For 13 crystals of space group Im-3m, the density, lattice parameter a, density of states near the Fermi level and phonon-limited resistivity at 300 K given below were computed with the unnamed plane-wave code at the PBEsol level.

| crystal | density (g/cm³) | a (Å) | DOS within 0.2 eV of the Fermi level (states/eV per atom) | resistivity from phonons at 300 K (μΩ cm) |
|---|---|---|---|---|
| Ti3Mo5 | 8.5 | 6.25 | 1.266 | 17 |
| V7Cu | 6.9 | 5.88 | 1.256 | 36 |
| Ti3W5 | 14.2 | 6.28 | 1.252 | 16 |
| Ta3Mo5 | 13.2 | 6.36 | 0.497 | 4 |
| NbW7 | 18.1 | 6.33 | 0.432 | 4 |
| Nb3W5 | 15.3 | 6.39 | 0.442 | 4 |
| V7Rh | 7.4 | 5.91 | 1.195 | 25 |
| V3Mo5 | 9.1 | 6.12 | 0.537 | 5 |
| V7Ru | 7.4 | 5.91 | 1.367 | 28 |
| V7Pt | 8.8 | 5.94 | 0.918 | 17 |
| V3W5 | 15.2 | 6.16 | 0.529 | 4 |
| W3Mo5 | 13.8 | 6.28 | 0.559 | 6 |
| Ta3W5 | 18.7 | 6.39 | 0.473 | 4 |

A higher phonon-limited resistivity at 300 K is, for the most part, accompanied by a higher density of states near the Fermi level. One departure from the trend concerns V7Rh and Ti3Mo5: the phonon-limited resistivity at 300 K of V7Rh is higher (25 μΩ cm versus 17 μΩ cm), yet its density of states near the Fermi level (1.195 states/eV per atom) is lower than that of Ti3Mo5 (1.266 states/eV per atom). For V3W5 0.529 states/eV per atom, Nb3W5 0.442 states/eV per atom, Ta3W5 0.473 states/eV per atom, the density of states near the Fermi level follows no single direction across the steps down the group. Of all entries, V7Ru shows the highest density of states near the Fermi level, 1.367 states/eV per atom, whereas the density of states near the Fermi level of NbW7, 0.432 states/eV per atom, is the lowest.